## Calculated mean nearest-neighbour distance, energy above the bulk and electron affinity of sheets that contain bismuth

For 13 sheets that contain bismuth, we calculated the mean nearest-neighbour distance, energy above the bulk and electron affinity with rev-vdW-DF2 in VASP, and the results are collected in the table below.

| crystal | form | mean nearest-neighbour distance (Å) | energy above the bulk (J/m²) | electron affinity (eV) |
|---|---|---|---|---|
| Bi2Sb2Te5S | single layer | 2.9890 | 0.34 | 4.612 |
| BiSb3Te2Se4 | 2 layers | 2.8730 | 0.34 | 5.004 |
| BiSbS2I2 | single layer | 2.7664 | 0.41 | 4.168 |
| MnBi2S4 | single layer | 2.6723 | 0.29 | 4.860 |
| BiSb3Se6 | 2 layers | 2.8386 | 0.34 | 5.226 |
| BiBr3 | 2 layers | 2.8916 | 0.18 | 4.463 |
| Bi2Te3 | 3 layers | 3.1193 | 0.35 | 4.741 |
| BiSb3Te6 | single layer | 3.0390 | 0.32 | 4.510 |
| BiSbSe3 | single layer | 2.8747 | 0.34 | 5.169 |
| Bi2S2O | 2 layers | 2.5146 | 0.60 | 4.583 |
| PbBi2Se4 | single layer | 2.9522 | 0.32 | 5.231 |
| BiClO | 2 layers | 2.5748 | 0.39 | 5.015 |
| Bi2S3 | 2 layers | 2.7906 | 0.30 | 5.540 |

Of all entries, Bi2S3 has the largest electron affinity (5.540 eV) and BiSbS2I2 the smallest (4.168 eV). The electron affinity and the energy above the bulk do not appear to be related in any systematic way here.